Calculated elastic constant C11, lattice parameter c and Young's modulus of crystals with the wurtzite structure

The table below lists the elastic constant C11, lattice parameter c and Young's modulus of 15 crystals with the wurtzite structure, all calculated with CHGNet 0.3.0 in the chgnet package.

```
crystal,C11 (GPa),c (Å),Young's modulus (GPa)
GaSb,36.27,7.3482,18.38
InP,54.34,6.8991,31.73
MgS,56.65,6.5267,37.31
AlSb,65.73,7.2809,22.69
AlAs,67.22,6.7161,33.75
ZnSe,71.93,6.7095,46.41
CuCl,79.61,6.2793,34.21
ZnS,100.29,6.3244,60.68
GaP,116.57,6.3664,45.58
InN,142.81,5.7980,80.57
ZnO,167.95,5.2832,90.06
BP,196.50,5.2279,77.25
WN,306.53,6.5497,108.43
AlN,314.23,5.0094,189.47
GaN,320.44,5.2068,176.31
```

Crystals with a higher elastic constant C11 tend, on the whole, to have a smaller lattice parameter c. Compare WN with CuCl: WN has the higher elastic constant C11, 306.53 GPa as against 79.61 GPa, and yet its lattice parameter c (6.5497 Å) is larger than that of CuCl (6.2793 Å). Taking the 4 crystals that contain nitrogen on their own, we find a mean lattice parameter c of 5.6410 Å. For the remainder the mean is 6.4511 Å. The series ZnO 5.2832 Å, ZnS 6.3244 Å, ZnSe 6.7095 Å shows the lattice parameter c growing steadily as one element is replaced by the next one down its group.